# Crystals that contain sulfur, effective hole mass, density and volume per atom

For 13 crystals that contain sulfur I computed the effective hole mass, density and volume per atom using rev-vdW-DF2 as implemented in Quantum ESPRESSO 7.5. The values are collected below.

```
crystal	structure	hole mass (mₑ)	density (g/cm³)	volume per atom (Å³)
Sc2Ge2S5	P-3m1	0.54	3.533	20.65
HfSnSeS3	P3m1	0.32	5.603	23.33
SiS2	CdI2 type	0.51	2.788	18.31
Mo2SeS3	P3m1	0.85	5.478	18.54
Cs2S	rutile	1.52	3.087	53.40
Ge8Te4Se3S	Pm	0.28	5.477	25.78
Pb2SeS	P4/nmm	0.13	7.795	27.98
HgS	P3_221	1.22	7.953	24.29
SnS	Pnma	0.29	5.081	24.64
Ga4Se3S	P3m1	0.25	4.700	24.20
Al2SeS	R3m	0.52	2.914	23.51
WMo2Se2S4	P3m1	0.95	6.518	18.74
Ge3SnTe2S2	Pm	0.73	5.253	25.92
```

The volume per atom and the effective hole mass appear unrelated here.